For a first look at crystals of space group Fd-3m, the table shows the formation energies of 8 of them, as calculated with PBE in SIESTA 5.4.2. The mean atomic mass is worked out from the formula, not from the calculations.

\begin{tabular}{lrr}
\hline
crystal & mean atomic mass (u) & formation energy (eV/atom) \\
\hline
FeO2 & 29 & -1.148 \\
Co3S4 & 44 & -0.532 \\
TiNbN2 & 42 & -1.586 \\
Hg2Os2O7 & 81 & -1.025 \\
NbVC2 & 42 & -0.543 \\
SnO2 & 50 & -0.935 \\
In3O4 & 58 & -1.437 \\
KMo2S6 & 47 & -0.444 \\
\hline
\end{tabular}

The formation energy runs from -1.586 eV/atom for TiNbN2 up to -0.444 eV/atom for KMo2S6. Knowing the mean atomic mass of a crystal here does not tell you much about its formation energy.